**Crystals of two elements: band gaps**

For 13 crystals of two elements I ran HSE06@PBE calculations in GPAW to get the band gaps. The values are in the table. The structures are not relaxed at this level. I took them from an r2SCAN+D3(BJ) relaxation done beforehand. Unlike the other columns, the mean atomic mass is not computed but read off the formula.

```
crystal           mean atomic mass (u)  band gap (eV)
InTe (P6_3/mmc)                  121.2           0.92
InSe (P6_3/mmc)                   96.9           1.07
Bi2S3 (R-3m)                     102.8           1.27
InS (P6_3/mmc)                    73.4           1.60
Se5S (P1)                         71.2           1.75
SiC (P6_3/mmc)                    20.0           1.83
SnS2 (CdI2 type)                  60.9           2.29
HgBr2 (P4_2/nmc)                 120.1           2.39
SiSe2 (Ibam)                      62.0           2.63
RuO4 (C2/c)                       33.0           3.70
SnCl4 (P2/c)                      52.1           3.76
Sb2O3 (Fd-3m)                     58.3           4.05
ZrF4 (Ccce)                       33.4           8.34
```

Crystals with a larger band gap mostly have a lower mean atomic mass, though not in every case. One exception is Sb2O3: its band gap is larger than that of SiC (4.05 eV against 1.83 eV), yet its mean atomic mass is higher (58.3 u against 20.0 u). The series InS 1.60 eV, InSe 1.07 eV, InTe 0.92 eV shows the band gap going down with each step down the group.